The values in the table are computed ones: the effective hole mass, effective electron mass, band gap and density of 10 crystals of space group R3m, from r2SCAN runs in the unnamed code.

| crystal | hole mass (mₑ) | electron mass (mₑ) | band gap (eV) | density (g/cm³) |
|---|---|---|---|---|
| Zn3Cd2Te3Se2 | 0.30 | 0.112 | 0.7 | 5.6 |
| ScInN2 | 0.93 | 0.216 | 1.6 | 5.2 |
| Cd4HgTe4Se | 0.13 | 0.051 | 0.4 | 6.1 |
| KGeI3 | 0.22 | 0.383 | 1.3 | 3.7 |
| Ga3In2N5 | 0.29 | 0.087 | 0.5 | 6.5 |
| MgCd4Te5 | 0.27 | 0.112 | 1.4 | 5.3 |
| AlIn4As2P3 | 0.16 | 0.072 | 0.8 | 4.7 |
| B7Sb2As2P3 | 0.33 | 0.321 | 0.4 | 4.7 |
| YSc3AlN5 | 0.41 | 0.282 | 0.5 | 4.7 |
| AlIn4Sb5 | 0.06 | 0.023 | 0.3 | 5.3 |

Most crystals with a larger effective electron mass show a lower density, but this holds as a tendency rather than a rule. An example that breaks the trend is Ga3In2N5, which has a larger effective electron mass than AlIn4Sb5 (0.087 mₑ and 0.023 mₑ) but a density that is higher (6.5 g/cm³ and 5.3 g/cm³). For the 3 crystals that contain cadmium, the density averages 5.7 g/cm³, compared with 5.0 g/cm³ for all the others.